The table below lists the densities of states near the Fermi level of 8 crystals that contain tellurium, as calculated with optB88-vdW in VASP 6.6.1. The structures used here were relaxed beforehand with rev-vdW-DF2. The mean atomic mass is included for reference. It is obtained from the formula and does not depend on the calculations.

```
crystal             DOS within 0.2 eV of the Fermi level (states/eV per atom)  mean atomic mass (u)
TiMoTe4 (P-3m1)                                                         0.507                109.04
ZrTiTe4 (P-3m1)                                                         0.409                108.25
HfTiTe4 (P-3m1)                                                         0.393                122.79
Ti2TeSe2S (P3m1)                                                        0.565                 68.89
TaWTe4 (P-6m2)                                                          0.533                145.86
Cd3SnTe2Se2 (P4mm)                                                      0.268                108.64
MoTe2 (CdI2 type)                                                       0.387                117.05
NbWTe4 (P-6m2)                                                          0.573                131.19
```

The highest density of states near the Fermi level in the table belongs to NbWTe4 (0.573 states/eV per atom), the lowest to Cd3SnTe2Se2 (0.268 states/eV per atom). No clear relation between mean atomic mass and density of states near the Fermi level is apparent in this table. For TiMoTe4 and Cd3SnTe2Se2, the mean atomic masses agree closely, at 109.04 u and 108.64 u, whereas the densities of states near the Fermi level, 0.507 states/eV per atom and 0.268 states/eV per atom, are clearly distinct.